**The mean nearest-neighbour distance, elastic constant C33, Young's modulus and Poisson's ratio of crystals that contain yttrium from calculations**

In this section we compare 9 crystals that contain yttrium. With PET-OMAD-S in UPET 0.3.1, we calculate their mean nearest-neighbour distance, elastic constant C33, Young's modulus and Poisson's ratio, which the table lists.

```
crystal    structure  mean nearest-neighbour distance (Å)  C33 (GPa)  Young's modulus (GPa)  Poisson's ratio
YSc2AlN4      I4/mmm                                 2.14     439.28                  327.9           0.2203
YAlN2           R-3m                                 2.20     422.70                  244.7           0.2965
YSc6N7          R-3m                                 2.25     412.21                  372.1           0.1828
Y2Sc2InN5     I4/mmm                                 2.25     343.33                  296.5           0.2178
YSc2In2N5        R3m                                 2.29     335.38                  255.5           0.2603
Y4Se3           R-3m                                 2.82     108.91                   85.2           0.2982
Y3Mg2Sn        P-3m1                                 3.15     108.24                   62.1           0.2873
Y2Se3           R-3c                                 2.80      82.44                   57.2           0.3473
LuYMg6        P4/mmm                                 3.23      41.55                   44.7           0.3176
```

Most crystals follow one pattern here: the higher the elastic constant C33, the smaller the mean nearest-neighbour distance. Y4Se3 does not follow this trend. Its elastic constant C33 is higher than that of Y2Se3 (108.91 GPa against 82.44 GPa), but its mean nearest-neighbour distance is larger (2.82 Å against 2.80 Å). The mean nearest-neighbour distance ranges from 2.14 Å for YSc2AlN4 up to 3.23 Å for LuYMg6.